**Minimum direct gap, formation energy and effective electron mass of crystals of three elements**

The minimum direct gap, formation energy and effective electron mass in the following table were computed in GPAW 26.7.0 with r2SCAN, for 9 crystals of three elements. The mean atomic mass needs no calculation of this kind, since it follows from the formula of each crystal.

```
crystal            minimum direct gap (eV)  formation energy (eV/atom)  mean atomic mass (u)  electron mass (mₑ)
GeC3O8 (C2)                           5.11                     -1.1005                  19.7                0.88
SrPbO3 (I4/mcm)                       0.44                     -1.9134                  68.6                0.25
Ta3VO10 (Pm)                          1.89                     -2.8899                  53.8                2.59
Zn2CdSe3 (Cmc2_1)                     1.56                     -0.8155                  80.0                0.12
TiZnCl6 (R-3)                         2.25                     -1.5669                  40.7                1.65
Li6ZnS4 (P6_3mc)                      3.50                     -1.3607                  21.4                0.37
MgZn3O4 (P3m1)                        1.68                     -1.9377                  35.6                0.25
ScIn2N3 (Cmc2_1)                      2.01                     -0.6898                  52.8                0.36
Mg3Zn5O8 (Pm)                         2.10                     -2.0752                  33.0                0.28
```

ScIn2N3 has the highest formation energy in the table, -0.6898 eV/atom, and Ta3VO10 the lowest, -2.8899 eV/atom. The formation energy does not follow the effective electron mass in any obvious pattern here. For the 5 crystals that contain oxygen, the average formation energy is -1.9833 eV/atom. For all the others it is -1.1082 eV/atom.